The following table gathers 14 crystals that contain arsenic, together with their elastic constant C44 and shear modulus as calculated at the PET-MAD-S 1.6 level in UPET.

```
crystal      structure  C44 (GPa)  shear modulus (GPa)
K4AsF             R-3m       15.0                 6.68
In2BiAs          P-4m2       15.4                17.62
In5Sb4As           R3m       19.1                21.70
Al3Sb2As          P3m1       28.8                30.90
BePbAs2            R3m       29.5                34.39
LaAs         rock salt       32.5                44.78
In4As2PN         P-42m       37.4                28.88
Al3Ga2As3P2        R3m       38.0                42.98
TiAs         rock salt       51.4                71.97
Al3Ga2As4P       I-4m2       53.5                41.14
ZrHf2AsC           R3m       58.5                63.15
AlGa2As2N        I-4m2       63.0                51.82
HfTiAsC           P3m1       77.1                82.46
Mo2AsP           P-6m2      147.4               133.44
```

On the whole, the elastic constant C44 rises along with the shear modulus: where the shear modulus is higher, the elastic constant C44 is usually higher too. Contrary to this tendency, BePbAs2 has a higher shear modulus than In4As2PN (34.39 GPa against 28.88 GPa), while its elastic constant C44 is lower (29.5 GPa against 37.4 GPa).

The shear modulus ranges from 6.68 GPa for K4AsF up to 133.44 GPa for Mo2AsP. A mean shear modulus of 22.73 GPa is found for the 3 crystals that contain indium, against 54.88 GPa for all the others.